## Calculated formation energy and effective hole mass of crystals of space group Amm2 that contain sulfur

This table contains 9 crystals of space group Amm2 that contain sulfur together with their formation energy and effective hole mass, each calculated with PBE as implemented in CP2K 2026.2.

```json
[
  {"crystal": "Ga4Au4TeSe6S", "formation energy (eV/atom)": -0.22, "hole mass (mₑ)": 0.6},
  {"crystal": "Ge4Sn2TeSeS4", "formation energy (eV/atom)": -0.25, "hole mass (mₑ)": 0.2},
  {"crystal": "Sn2Pb4TeSeS4", "formation energy (eV/atom)": -0.47, "hole mass (mₑ)": 0.7},
  {"crystal": "Ga4Tl4TeSe6S", "formation energy (eV/atom)": -0.56, "hole mass (mₑ)": 0.7},
  {"crystal": "RbK5S6", "formation energy (eV/atom)": -0.97, "hole mass (mₑ)": 2.1},
  {"crystal": "Cd2SeSO8", "formation energy (eV/atom)": -0.99, "hole mass (mₑ)": 1.7},
  {"crystal": "CsHf2AlS5O", "formation energy (eV/atom)": -1.52, "hole mass (mₑ)": 0.9},
  {"crystal": "KHf2AlS5O", "formation energy (eV/atom)": -1.54, "hole mass (mₑ)": 0.9},
  {"crystal": "ZrHfSO3", "formation energy (eV/atom)": -2.90, "hole mass (mₑ)": 0.9}
]
```

Among the listed crystals, the effective hole mass is largest for RbK5S6 (2.1 mₑ) and smallest for Ge4Sn2TeSeS4 (0.2 mₑ). With some exceptions, the crystals with a larger effective hole mass are those with a lower formation energy. An exception is RbK5S6: its effective hole mass is larger than that of KHf2AlS5O (2.1 mₑ against 0.9 mₑ), yet its formation energy is higher (-0.97 eV/atom against -1.54 eV/atom). Averaged over the 4 crystals that contain tellurium, the effective hole mass is 0.5 mₑ, while the other crystals give a mean of 1.3 mₑ.